**Crystals of space group C2/m: volume per atom and density**

Calculations with PBE in VASP gave volume per atom and density for 17 crystals of space group C2/m. The results are listed below. The mean atomic mass is not a calculated result. It follows from the formula.

| crystal | mean atomic mass (u) | volume per atom (Å³) | density (g/cm³) |
|---|---|---|---|
| Ta2H3 | 73 | 8.7 | 13.9 |
| Hf | 178 | 22.5 | 13.1 |
| PbO2 | 80 | 14.9 | 8.9 |
| MgReP3 | 61 | 16.1 | 6.3 |
| MgZr2O3 | 42 | 11.4 | 6.2 |
| SnO | 67 | 19.0 | 5.9 |
| AlB2Sb3 | 69 | 20.6 | 5.6 |
| Ga2H | 47 | 14.4 | 5.4 |
| TiO | 32 | 10.9 | 4.9 |
| TaCl3F | 61 | 28.2 | 3.6 |
| Be3CdS2 | 34 | 15.9 | 3.5 |
| Si4S | 29 | 17.1 | 2.8 |
| MgAlC2N2 | 17 | 10.4 | 2.7 |
| Na3AlO3 | 21 | 14.3 | 2.4 |
| CaB | 25 | 22.1 | 1.9 |
| Cl | 35 | 35.0 | 1.7 |
| BeH2 | 4 | 7.9 | 0.8 |

Ta2H3 has the highest density in the table, 13.9 g/cm³. The lowest density belongs to BeH2, with 0.8 g/cm³. Crystals with a higher mean atomic mass mostly have a higher density as well. Cl does not follow this. Its mean atomic mass is higher than that of Si4S, 35 u against 29 u. Yet its density is lower: 1.7 g/cm³ against 2.8 g/cm³. Volume per atom: 35.0 Å³ for Cl, 17.1 Å³ for Si4S. This difference outweighs the heavier atoms of Cl. So Cl is less dense. Density is mean atomic mass over volume per atom. AlB2Sb3 and MgReP3 form a further exception. AlB2Sb3 has the higher mean atomic mass (69 u, with 61 u for MgReP3). Its density is nevertheless lower (5.6 g/cm³, with 6.3 g/cm³ for MgReP3). The atoms of AlB2Sb3 are heavier than those of MgReP3. Yet AlB2Sb3 is less dense. The reason is volume. The volume per atom is 20.6 Å³ for AlB2Sb3 and 16.1 Å³ for MgReP3. Density equals mean atomic mass divided by volume per atom.